# Density and mean nearest-neighbour distance for a set of crystals that contain arsenic

We calculated the density and mean nearest-neighbour distance of 11 crystals that contain arsenic with SCAN in VASP and give the results in the table. The mean atomic mass is read off the formula, so it does not depend on the calculations.

```
crystal,density (g/cm³),mean nearest-neighbour distance (Å),mean atomic mass (u)
GaIn4AsP4 (Imm2),4.85,2.51,73
Ti2InFe4As (R-3m),8.45,2.43,64
AlInSbAs (P3m1),4.90,2.56,85
AlFeAsN (P3m1),4.44,2.03,43
EuNi2As2 (I4/mmm),8.49,2.50,84
Ga4SbAs3 (P-43m),5.35,2.49,78
Zr3As4 (I-43d),7.08,2.79,82
Li2Be2SbAs (P-6m2),3.60,2.50,38
Ga5SbAs2P2 (Imm2),4.97,2.44,68
Zn2PbAsP (P4mm),6.36,2.57,89
BaRh2As2 (I4/mmm),7.76,2.63,99
```

The mean nearest-neighbour distance ranges from 2.03 Å for AlFeAsN up to 2.79 Å for Zr3As4. Crystals with a larger mean nearest-neighbour distance mostly have a higher mean atomic mass as well, though not in every case. Compare Li2Be2SbAs and Ga5SbAs2P2: the mean nearest-neighbour distance is 2.50 Å for Li2Be2SbAs and 2.44 Å for Ga5SbAs2P2, while the mean atomic mass is 38 u and 68 u. So here the larger mean nearest-neighbour distance goes with the lower mean atomic mass. For Ga4SbAs3 the mean nearest-neighbour distance is 2.49 Å and the mean atomic mass 78 u. For Li2Be2SbAs the mean nearest-neighbour distance is about the same, 2.50 Å, but the mean atomic mass is 38 u.